**Crystals of two elements and their density, volume per atom and band gap**

We used CP2K with revPBE+D3(BJ) to calculate the density, volume per atom and band gap of 11 crystals of two elements. The table shows the values.

```
crystal,structure,density (g/cm³),volume per atom (Å³),band gap (eV)
Ge3N4,Fd-3m,6.485,10.0,2.140
ZnF2,Pbcn,4.793,11.9,3.693
Ag3Au,Cu3Au type,13.138,16.4,0.000
AlAs,rock salt,4.866,17.4,0.000
SrO,rock salt,4.926,17.5,3.465
AgSe3,Im-3m,7.052,20.3,0.000
As2Se3,C2/m,5.828,22.0,0.321
CaS,rock salt,2.684,22.3,2.542
AuSn4,Ccce,8.950,24.9,0.000
NaI,rock salt,3.853,32.3,3.989
RbI,rock salt,3.485,50.6,4.104
```

There is a tendency for the density to decrease as the band gap increases. The tendency does not hold for Ge3N4 and AlAs. Although the band gap of Ge3N4 is larger (2.140 eV against 0.000 eV), its density is higher (6.485 g/cm³ against 4.866 g/cm³). With revPBE+D3(BJ), calculated band gaps are usually smaller than measured values.